# Calculated maximum gap near the Fermi level, substitution energy and distance to the site's neighbours for point defects in crystals that contain germanium

I calculated the maximum gap near the Fermi level, substitution energy and distance to the site's neighbours of 19 point defects in crystals that contain germanium with PBEsol in the unnamed plane-wave code, and the table below lists the results.

```
crystal      crystal structure                      defect  max. gap near the Fermi level (eV)  substitution energy (eV)  mean distance to neighbours (Å)
Si3Ge                     P2/m  Al-doped, cell of 32 atoms                               0.234                       0.8                           2.4319
Sc2Au2GeSn               P-4m2  Zr-doped, cell of 24 atoms                               0.283                       1.0                           2.7068
Al6Ge5                    R-3c  As-doped, cell of 66 atoms                               0.315                       0.1                           2.6441
MgGeAs2                  I-42d  Ni-doped, cell of 32 atoms                               0.321                       1.5                           2.2585
MgCu2GeTe4               I-42m  Cd-doped, cell of 32 atoms                               0.333                      -0.1                           2.7865
Ag2GeS3                 Cmc2_1  In-doped, cell of 36 atoms                               0.365                       0.0                           2.4676
ZnGeAs2                  I-42d   B-doped, cell of 32 atoms                               0.404                       1.0                           2.1241
CdGeP2                   I-42d  As-doped, cell of 32 atoms                               0.453                       1.3                           2.4076
Sc2Ge2Te4Se                 Cm  Zn-doped, cell of 36 atoms                               0.496                       2.9                           2.8973
ZnGeP2                   I-42d  Ag-doped, cell of 40 atoms                               0.939                       1.4                           2.4047
TiSi2Ge3N8                  Pm   C-doped, cell of 42 atoms                               1.005                       3.6                           1.9022
Ge2SnC3                     Cc   B-doped, cell of 36 atoms                               1.216                       0.7                           2.0841
Ge3N4                     P31c   V-doped, cell of 28 atoms                               1.636                      -0.7                           1.8498
GeO2                  P4_12_12   F-doped, cell of 24 atoms                               1.925                       0.9                           2.1373
MgGeN2                    R-3m   O-doped, cell of 28 atoms                               2.294                      -1.4                           2.1732
HfGeO4                  I4_1/a   N-doped, cell of 24 atoms                               2.870                       4.8                           1.8251
Zr3GeO8                  I-42m  Nb-doped, cell of 24 atoms                               2.979                       3.4                           2.1715
Si3GeO8                   Cmmm   N-doped, cell of 48 atoms                               3.204                       4.6                           1.8389
ScGaSiGeO7                  P1   B-doped, cell of 44 atoms                               3.339                       0.5                           1.4807
```

The largest maximum gap near the Fermi level here belongs to B-doped ScGaSiGeO7, at 3.339 eV. At the other end is Al-doped Si3Ge, with 0.234 eV. I see the distance to the site's neighbours and the maximum gap near the Fermi level moving in opposite directions in most cases: a crystal with a larger distance to the site's neighbours usually has a smaller maximum gap near the Fermi level. Compare Zn-doped Sc2Ge2Te4Se with Al-doped Si3Ge: the first has the larger distance to the site's neighbours (2.8973 Å against 2.4319 Å) and still the larger maximum gap near the Fermi level (0.496 eV against 0.234 eV).